Here are 7 crystals of space group P4mm that contain oxygen. We calculated their band gaps with B3LYP, using VASP. The structures weren't relaxed with the same method. That was done beforehand with PBE+D3(BJ). One column doesn't come from the calculations: the mean atomic mass. You get that from the formula.

```
crystal    band gap (eV)  mean atomic mass (u)
MgTiO3             4.928                    24
In2IBrO2           1.021                    78
MgHfO3             3.968                    50
Sb2IBrO2           2.402                    80
TiHgBi2O6          3.431                    76
Bi2IBrO2           2.811                   109
MgZrO3             4.192                    33
```

For the band gap, the two ends are MgTiO3 at 4.928 eV and In2IBrO2 at 1.021 eV. Put the band gap next to the mean atomic mass. Mostly, when one goes up, the other goes down. Here's an exception. The band gap of Bi2IBrO2, 2.811 eV, is larger than the 1.021 eV of In2IBrO2. Even so, the mean atomic mass of Bi2IBrO2 is higher: 109 u, where In2IBrO2 has 78 u. Look at MgTiO3 4.928 eV, MgZrO3 4.192 eV, MgHfO3 3.968 eV. One element walking down its group. The band gap keeps going down. There are 3 crystals here that contain bromine. On average their band gap is 2.078 eV, against 4.130 eV for the remaining ones.